## Substitution energy and distance to the site's neighbours of point defects in crystals that contain bismuth

The table gives substitution energy and distance to the site's neighbours for 11 point defects in crystals that contain bismuth, calculated with SevenNet-0+D3(BJ) in SevenNet.

```
crystal       crystal structure                            defect  substitution energy (eV)  mean distance to neighbours (Å)
Bi2Sb2Te3Se3                  –  I-doped, sheet, cell of 20 atoms                     -0.63                            3.289
Bi2TeSe                    P3m1        Cl-doped, cell of 36 atoms                     -0.90                            3.233
Bi3Sb3Te5Se4                 Cm        Cl-doped, cell of 30 atoms                     -0.79                            3.168
Bi3SbTe5Se                   P1        Pb-doped, cell of 30 atoms                     -0.12                            3.164
Bi3SbTe3Se3                  Cm        Sn-doped, cell of 30 atoms                     -0.11                            3.037
BiSBr                      Pnma        Pb-doped, cell of 24 atoms                     -0.02                            2.960
InBi3Se6                     Cm        Si-doped, cell of 30 atoms                      0.68                            2.833
BiSb3Te4S2                  R3m         P-doped, cell of 30 atoms                      1.22                            2.793
BiSe                      P-3m1         S-doped, cell of 36 atoms                     -0.08                            2.767
Bi2BrClO2                  Imma        Pb-doped, cell of 24 atoms                      0.80                            2.505
BiSbO4                     Cmmm         N-doped, cell of 24 atoms                      3.93                            2.016
```

Where the substitution energy is higher, the distance to the site's neighbours is mostly smaller. An exception is Si-doped InBi3Se6. Its substitution energy, 0.68 eV, is higher than that of S-doped BiSe, -0.08 eV, but its distance to the site's neighbours, 2.833 Å, is larger than the 2.767 Å of S-doped BiSe. Split by whether they contain selenium, the crystals give mean distances to the site's neighbours of 3.070 Å for the 7 that do and 2.569 Å for the others. Defect energies are for neutral defects, with atoms exchanged with the pure elements.